The density and volume per atom of 10 crystals with the rock-salt structure were obtained from PBE+SOC calculations performed with VASP and are collected in the table. The mean atomic mass was determined from the formula of each crystal, not from the calculations.

| crystal | density (g/cm³) | mean atomic mass (u) | volume per atom (Å³) |
|---|---|---|---|
| KI | 3.0 | 83.00 | 45.97 |
| GaP | 4.9 | 50.35 | 17.18 |
| AgCl | 5.4 | 71.66 | 22.01 |
| InAs | 6.6 | 94.87 | 23.82 |
| CdSe | 6.7 | 95.69 | 23.74 |
| NbAs | 7.6 | 83.91 | 18.35 |
| NiSb | 8.2 | 90.23 | 18.27 |
| MoSb | 8.6 | 108.86 | 21.03 |
| GdN | 9.2 | 85.63 | 15.49 |
| TaC | 14.3 | 96.48 | 11.24 |

- The highest density in the table is found for TaC (14.3 g/cm³), and the lowest for KI (3.0 g/cm³).
- Where the density is higher, the mean atomic mass is mostly higher too.
- A departure from this tendency is seen for GdN and CdSe. Although the density of GdN (9.2 g/cm³) is higher than that of CdSe (6.7 g/cm³), its mean atomic mass is lower, at 85.63 u against 95.69 u.
- The lower density of CdSe compared with GdN is obtained despite its heavier atoms. The reason is the volume per atom, which is 23.74 Å³ for CdSe and 15.49 Å³ for GdN. Density being mean atomic mass over volume per atom, the difference in volume decides the result.
- For NbAs relative to InAs, too, the tendency is not observed. With 7.6 g/cm³ against 6.6 g/cm³, the density of NbAs is higher, whereas its mean atomic mass of 83.91 u is lower than the value of 94.87 u found for InAs.
- Although heavier atoms are found in InAs than in NbAs, InAs is the less dense of the two. This is explained by the space the atoms occupy: the volume per atom is 23.82 Å³ for InAs against 18.35 Å³ for NbAs. As density is the mean atomic mass divided by the volume per atom, the larger volume outweighs the heavier atoms.